### Comparison of band gap and Young's modulus across crystals that contain silicon

Calculations with LDA in the unnamed plane-wave code gave the band gap and Young's modulus of the 6 crystals that contain silicon shown below.

| crystal | band gap (eV) | Young's modulus (GPa) |
|---|---|---|
| NbSiC2 (P6_3mc) | 0.000 | 224 |
| NiRuSi2 (P2_1) | 0.000 | 280 |
| Si4Ge3C (P-43m) | 0.000 | 166 |
| SiGeSn2O8 (Immm) | 1.736 | 311 |
| SiGe3N4O2 (P1) | 3.434 | 164 |
| Si2Ge3C (Imm2) | 0.000 | 179 |

SiGeSn2O8 shows the highest Young's modulus of the set, 311 GPa, and SiGe3N4O2 the lowest, 164 GPa. Knowing the Young's modulus of a crystal in this table says little about its band gap.

With almost equal Young's moduli, 166 GPa for Si4Ge3C and 164 GPa for SiGe3N4O2, the two crystals still differ markedly in band gap: 0.000 eV against 3.434 eV. The 3 crystals that contain carbon have a mean Young's modulus of 190 GPa, against 252 GPa for the others.